A table of computed minimum direct gaps for crystals that contain sulfur

We calculated the minimum direct gaps of 8 crystals that contain sulfur with PBE0@PBE. The runs were done in GPAW. The table below collects the results. The crystal structures were relaxed beforehand with PBEsol. Unlike the other columns, the mean atomic mass comes from the formula.

```
crystal             minimum direct gap (eV)  mean atomic mass (u)
Li2AlInS4 (I-4)                         4.7                    35
MgZn5S6 (P3m1)                          4.2                    45
Li2CdSnS4 (Pmn2_1)                      3.7                    47
Zn3CdS4 (Pm)                            3.7                    55
Zn2CdS3 (P6_3mc)                        3.4                    57
BeCdSeS (R3m)                           3.6                    58
Li2LaBiS4 (C2/m)                        3.7                    61
LiAg3S2 (Ibam)                          3.1                    66
```

At 4.7 eV, Li2AlInS4 shows the largest minimum direct gap of the set. LiAg3S2 shows the smallest, with 3.1 eV. We observe an inverse trend between the mean atomic mass and the minimum direct gap. Exceptions may occur. Li2LaBiS4 and Zn2CdS3 run against this trend. Li2LaBiS4 has the higher mean atomic mass (61 u against 57 u). Yet its minimum direct gap is larger (3.7 eV against 3.4 eV).